Using VASP with rev-vdW-DF2, the density of states near the Fermi level, maximum atomic spin moment and distance to the site's neighbours were calculated for each of 10 point defects in crystals that contain platinum, and the table records the results.

```
crystal     crystal structure                                                               defect  DOS within 0.4 eV of the Fermi level (states/eV per atom)  max. spin moment of an atom (μB)  mean distance to neighbours (Å)
Co2NiPt                  Pmmm                                                               25% Zn                                                        1.2                             1.677                            2.585
TiPtTe2Se2              P-3m1                                           Bi-doped, cell of 24 atoms                                                        0.6                             0.001                            2.970
NiPtTe2                   R3m                       25% Fe, +1% biaxial strain in the (0001) plane                                                        0.6                             2.334                            2.579
Pt2TeSe3                 P3m1                                                             12.5% Fe                                                        0.6                             0.803                            2.494
VPtS4                   P-3m1                                           Fe-doped, cell of 24 atoms                                                        0.6                             1.343                            2.269
TiPtSe2S2               P-3m1                                            V-doped, cell of 24 atoms                                                        0.4                             1.481                            2.450
Pt3Te2Se4                P3m1                                           Fe-doped, cell of 36 atoms                                                        0.4                             0.701                            2.443
PtSe2               CdI2 type  V-doped, +1.5% biaxial strain in the (0001) plane, cell of 27 atoms                                                        0.4                             1.670                            2.537
Pt5Se3S7                 P3m1                                                               20% Fe                                                        0.4                             1.381                            2.378
Pt3SeS5                  P3m1                                                             16.7% Fe                                                        0.3                             1.418                            2.333
```

Of all entries, NiPtTe2 with 25% Fe had the largest maximum atomic spin moment (2.334 μB) and Bi-doped TiPtTe2Se2 the smallest maximum atomic spin moment (0.001 μB). We found no clear connection between maximum atomic spin moment and distance to the site's neighbours among these crystals. Taking only the 7 crystals that contain selenium, we obtained a mean maximum atomic spin moment of 1.065 μB, compared with 1.785 μB for all others.